# Elastic constant C44, elastic constant C11, formation energy and elastic constant C12 of crystals of three elements

We calculate the elastic constant C44, elastic constant C11, formation energy and elastic constant C12 of 6 crystals of three elements with PET-OMAD-S, using UPET, and collect the results in the table below.

```
crystal   structure  C44 (GPa)  C11 (GPa)  formation energy (eV/atom)  C12 (GPa)
RbKH2        P4/mmm       8.45      26.75                     −0.1935       10.1
La6MgZn      P4/mmm      12.51      48.98                     −0.1635       29.5
AlCuAg         I4mm      72.72     120.99                     −0.1237      121.1
MgHgS2       P4/mmm      30.60     124.89                     −0.7453       52.9
Si7Ge8Sn      P-4m2      49.12     134.73                      0.0307       29.7
Mo2SbAs       P-6m2     138.72     222.60                     −0.0554       94.5
```

The elastic constant C12 and the elastic constant C44 follow a common tendency, with a higher elastic constant C12 generally going with a higher elastic constant C44. The tendency does not hold for AlCuAg and Mo2SbAs. With an elastic constant C12 of 121.1 GPa, AlCuAg exceeds Mo2SbAs (94.5 GPa) in this respect, but its elastic constant C44 of 72.72 GPa is lower than that of Mo2SbAs, which is 138.72 GPa. With 138.72 GPa, Mo2SbAs tops the table in elastic constant C44, and RbKH2 comes last with 8.45 GPa.